**Tabulated maximum atomic spin moment and density of states near the Fermi level of crystals that contain oxygen**

The table below lists the maximum atomic spin moment and density of states near the Fermi level of 11 crystals that contain oxygen, calculated with PBE in CP2K 2026.2. Structural relaxation preceded these calculations and was performed with PBEsol. The mean atomic mass requires no calculation, since it is determined by the formula alone.

| crystal | structure | max. spin moment of an atom (μB) | mean atomic mass (u) | DOS within 0.2 eV of the Fermi level (states/eV per atom) |
|---|---|---|---|---|
| La2TiNiO6 | P4/mmm | 0.753 | 48 | 0.163 |
| Ce2BiO2 | I4/mmm | 1.028 | 104 | 0.206 |
| FeBO3 | R-3c | 4.263 | 23 | 0.217 |
| CeRuPO | P4/nmm | 1.014 | 72 | 0.275 |
| La2VZnO6 | P4/mmm | 1.079 | 49 | 0.295 |
| TiSbO3 | P4mm | 0.793 | 44 | 0.296 |
| YTiO3 | R-3c | 0.963 | 37 | 0.338 |
| ZnCu2SiO4 | P-3m1 | 0.000 | 36 | 0.360 |
| Sr2NbRuO6 | P4/mmm | 0.000 | 47 | 0.455 |
| CrNiBi2O6 | R3 | 0.000 | 62 | 0.800 |
| CrNiO3 | R3c | 0.000 | 32 | 1.189 |

In general, a larger maximum atomic spin moment goes with a lower density of states near the Fermi level, although the trend is not strict. One counterexample is La2VZnO6, whose maximum atomic spin moment of 1.079 μB is larger than that of La2TiNiO6 (0.753 μB). Its density of states near the Fermi level of 0.295 states/eV per atom is nevertheless higher than the 0.163 states/eV per atom found for La2TiNiO6. These calculations leave open whether every crystal listed can be made, and several exist only on paper.